## Effective electron mass and band gap for crystals of two elements

We calculated the effective electron mass and band gap of 11 crystals of two elements. The method was WC, and the program was PySCF. The results are in the table. We did not relax the structures here. That had been done earlier with PBEsol. The mean atomic mass in the table followed directly from each formula.

| crystal | structure | electron mass (mₑ) | band gap (eV) | mean atomic mass (u) |
|---|---|---|---|---|
| GaN | wurtzite | 0.162 | 1.802 | 41.87 |
| CsAu | CsCl type | 0.204 | 0.625 | 164.94 |
| BP | zinc blende | 0.295 | 1.231 | 20.89 |
| SnC | P6_3mc | 0.329 | 1.578 | 65.36 |
| GeC | P6_3mc | 0.389 | 2.164 | 42.32 |
| GeO2 | P3_221 | 0.407 | 3.344 | 34.88 |
| SiC | P3m1 | 0.443 | 1.781 | 20.05 |
| SiC | P6_3mc | 0.486 | 2.000 | 20.05 |
| TiC | zinc blende | 0.497 | 0.339 | 29.94 |
| LiF | rock salt | 0.825 | 9.080 | 12.97 |
| SiO2 | P3_221 | 1.530 | 6.261 | 20.03 |

Effective electron mass and mean atomic mass tended to move in opposite directions. A larger effective electron mass usually came with a lower mean atomic mass. Compare SnC with GaN. The effective electron mass of SnC was 0.329 mₑ, that of GaN was 0.162 mₑ. The mean atomic mass came to 65.36 u and 41.87 u. So the mean atomic mass of SnC was higher, against the tendency. The same happened with GeC and BP. GeC had a larger effective electron mass (0.389 mₑ for GeC, 0.295 mₑ for BP). But its mean atomic mass was higher, at 42.32 u compared with 20.89 u. The series SiC (P6_3mc) 0.486 mₑ, GeC 0.389 mₑ, SnC 0.329 mₑ replaced one element by the next in its group. Each step lowered the effective electron mass. The mean effective electron mass was 0.820 mₑ for the 3 crystals that contain silicon. It was 0.389 mₑ for all other crystals. Of all the crystals, SiO2 reached the largest effective electron mass: 1.530 mₑ. GaN had the smallest effective electron mass: 0.162 mₑ.